Crystals with the Heusler structure that contain nickel: calculated elastic constant C44 and lattice parameter a

Below are elastic constant C44 and lattice parameter a of 10 crystals with the Heusler structure that contain nickel. They come from PET-OMat-S calculations run in UPET.

```
crystal  C44 (GPa)  a (Å)
AlGaNi2      103.2   5.79
MgZnNi2       86.6   5.90
Ni2CuSn       86.1   5.97
LiNi2Sn       69.6   5.99
Al2NiPt       89.2   5.99
Ni2PdSn       84.4   6.09
MnTlNi2       60.6   6.12
Ni2AgSn       70.0   6.17
Ni2AuSn       61.5   6.19
ScInNi2       71.2   6.27
```

Of all entries, ScInNi2 has the largest lattice parameter a (6.27 Å). AlGaNi2 has the smallest (5.79 Å). As a tendency, a larger lattice parameter a goes with a lower elastic constant C44.

One exception involves ScInNi2 and MnTlNi2. Of the two, ScInNi2 has the larger lattice parameter a, 6.27 Å to 6.12 Å. Its elastic constant C44, at 71.2 GPa, is higher than the 60.6 GPa of MnTlNi2. Each step down the group in Ni2CuSn 5.97 Å, Ni2AgSn 6.17 Å, Ni2AuSn 6.19 Å brings a rise in the lattice parameter a.